Calculated minimum direct gaps for crystals that contain oxygen

The 7 crystals that contain oxygen in the table come with their minimum direct gaps. These are optB88-vdW results from SIESTA. We did not relax the structures again here. They had already been relaxed with PBE. The mean atomic mass is not a calculated result. It follows from the formula.

| crystal | mean atomic mass (u) | minimum direct gap (eV) |
|---|---|---|
| SiO2 (Ima2) | 20.0 | 6.395 |
| MgZnO2 (Cm) | 30.4 | 2.032 |
| ZrTiO4 (P-4m2) | 33.8 | 2.416 |
| HfO2 (P4_2/nmc) | 70.2 | 4.658 |
| NiCO3 (R-3c) | 23.7 | 1.569 |
| TiSiN2O (Cc) | 24.0 | 2.389 |
| HfTiO4 (C2/m) | 48.4 | 3.417 |

The largest minimum direct gap in the table belongs to SiO2, at 6.395 eV. The smallest belongs to NiCO3, at 1.569 eV. The table shows no clear link between minimum direct gap and mean atomic mass.